**Gap between filled and empty levels and change in volume per atom across point defects in crystals that contain germanium**

The table below lists the gap between filled and empty levels and change in volume per atom of 6 point defects in crystals that contain germanium, all calculated with PBEsol in the unnamed plane-wave code.

```
crystal,crystal structure,defect,gap between filled and empty levels (eV),change in volume (%)
Al2SiGeO7,Cm,3.57% F,0.15,2.015
Ge3N4,P6_3/m,4.17% Ni,0.05,0.290
MgSc2GeO6,P2_1/c,"P-doped, cell of 40 atoms",0.73,5.688
Si3Ge,P3m1,"Al-doped, cell of 36 atoms",0.00,0.629
Si2Ge3SnN8,Pm,"O-doped, cell of 28 atoms",0.00,1.793
Ge7Sn,P3m1,"P-doped, cell of 32 atoms",0.00,-1.650
```

Crystals with a larger gap between filled and empty levels mostly have a larger change in volume per atom as well, though not in every case. Compare Ge3N4 with 4.17% Ni and O-doped Si2Ge3SnN8: Ge3N4 with 4.17% Ni has a gap between filled and empty levels of 0.05 eV and O-doped Si2Ge3SnN8 one of 0.00 eV, so Ge3N4 with 4.17% Ni has the larger gap between filled and empty levels. Its change in volume per atom is smaller, though: 0.290 % for Ge3N4 with 4.17% Ni, 1.793 % for O-doped Si2Ge3SnN8.